The degree of spin polarisation near the Fermi level, density of states near the Fermi level and maximum atomic spin moment of crystals that contain iron

For 12 crystals that contain iron, we calculated the degree of spin polarisation near the Fermi level, density of states near the Fermi level and maximum atomic spin moment with AM05, using VASP, and gathered the results in the table. Before these calculations, the structures had been relaxed with PBE. One property here is not a result of the calculations at all: the mean atomic mass follows from the formula alone.

```
crystal    structure  degree of spin polarisation (%)  DOS within 0.2 eV of the Fermi level (states/eV per atom)  max. spin moment of an atom (μB)  mean atomic mass (u)
La2TiFeO6     P4/mmm                            67.45                                                        0.3                               3.1                    48
CaFeSO          Cmcm                            81.86                                                        0.7                               3.3                    36
Fe2CoPd       P4/mmm                            60.85                                                        0.8                               2.9                    69
TiFeS2         P-3m1                            56.78                                                        0.8                               2.5                    42
LiFeAs        P4/nmm                            34.92                                                        0.8                               1.2                    46
FePd            R-3m                            69.41                                                        0.9                               2.9                    81
Fe5CoRh4        P4/m                            75.12                                                        1.0                               3.2                    75
Fe4P           P-43m                            25.32                                                        1.0                               2.0                    51
Fe4C           Pm-3m                            75.21                                                        1.0                               3.0                    47
Fe5Rh4Ir        P4/m                            73.15                                                        1.0                               3.2                    88
FeCo3         P4/mmm                            69.54                                                        1.1                               2.6                    58
Fe5NiRh4        P4/m                            80.01                                                        1.2                               3.2                    75
```

CaFeSO has the largest maximum atomic spin moment in the table, at 3.3 μB, and LiFeAs the smallest, at 1.2 μB. A higher degree of spin polarisation near the Fermi level mostly comes with a larger maximum atomic spin moment. Not every crystal fits. Fe4C has a degree of spin polarisation near the Fermi level of 75.21 % and Fe5Rh4Ir one of 73.15 %, so the degree of spin polarisation near the Fermi level of Fe4C is higher. Yet the maximum atomic spin moment of Fe4C is smaller: 3.0 μB against 3.2 μB. The comparison of FeCo3 with La2TiFeO6 also goes against the trend. The degree of spin polarisation near the Fermi level of FeCo3 is higher (69.54 % versus 67.45 %), while its maximum atomic spin moment (2.6 μB) is smaller than that of La2TiFeO6 (3.1 μB). The 3 crystals that contain rhodium have a mean maximum atomic spin moment of 3.2 μB, compared with 2.6 μB for the rest.